### Volumes per atom in a set of crystals that contain nickel

We calculated the volumes per atom of 7 crystals that contain nickel with PBEsol, using GPAW 26.7.0. The table shows the results. The mean atomic mass in the table is not a calculated result but follows directly from the formula.

```
crystal	structure	mean atomic mass (u)	volume per atom (Å³)
Ni8SiGe3	Imm2	59.63	11.3
Ni3PtSi4	R3	60.44	12.1
NiCu3	Cmmm	62.33	11.1
NiGe	Pnma	65.66	13.1
HfNiSi2Ge2	C2	73.10	15.3
ZrNi	CsCl type	74.96	15.8
Ni2PtSn	Heusler	107.79	13.7
```

The volume per atom ranges from 11.1 Å³ for NiCu3 to 15.8 Å³ for ZrNi. Crystals with a higher mean atomic mass mostly have a larger volume per atom as well. The tendency does not hold for NiCu3 and Ni8SiGe3. Although the mean atomic mass of NiCu3 is higher (62.33 u against 59.63 u), its volume per atom is smaller (11.1 Å³ against 11.3 Å³).